Calculated mean nearest-neighbour distance, formation energy and density for crystals of four elements

We calculate the mean nearest-neighbour distance, formation energy and density of 11 crystals of four elements with PBEsol, running VASP, and collect the results in this table. The mean atomic mass column needs only the formula of each crystal, not a calculation.

```
crystal      structure  mean nearest-neighbour distance (Å)  formation energy (eV/atom)  mean atomic mass (u)  density (g/cm³)
NbCoIrRu          Pmmm                                 2.66                     -0.3403                111.28             13.6
Hg6Te3SeS2        P31m                                 2.64                     -0.1269                144.12              7.8
Hf2Ti2NbN5        I4mm                                 2.15                     -1.8063                 61.57              9.8
La2LuYO6          P3m1                                 2.28                     -3.5731                 63.77              7.4
K2TeI3Cl3          R3m                                 2.89                     -1.0879                 76.98              3.4
Ga3In4AsP6         R3m                                 2.45                     -0.2406                 66.37              4.7
Al2GaIn3Sb6         Cm                                 2.70                     -0.0769                 99.89              5.2
ZrTi2Nb2N5         R3m                                 2.16                     -1.6405                 44.28              7.2
Fe4Ni2PdPt      P4/mmm                                 2.56                     -0.0841                 80.28             11.0
Ti3Pt3Si2Ge        P-6                                 2.50                     -0.9653                 95.29             10.7
Li2AgHF2         P-3m1                                 2.08                     -1.4171                 26.79              4.5
```

A higher mean atomic mass generally goes with a larger mean nearest-neighbour distance in this table. The tendency does not hold for Hg6Te3SeS2 and K2TeI3Cl3. Although Hg6Te3SeS2 has a higher mean atomic mass (144.12 u, against 76.98 u for K2TeI3Cl3), its mean nearest-neighbour distance of 2.64 Å is smaller than the 2.89 Å of K2TeI3Cl3.

Whether all of these crystals can be made lies outside what these calculations show. Some are known only on paper.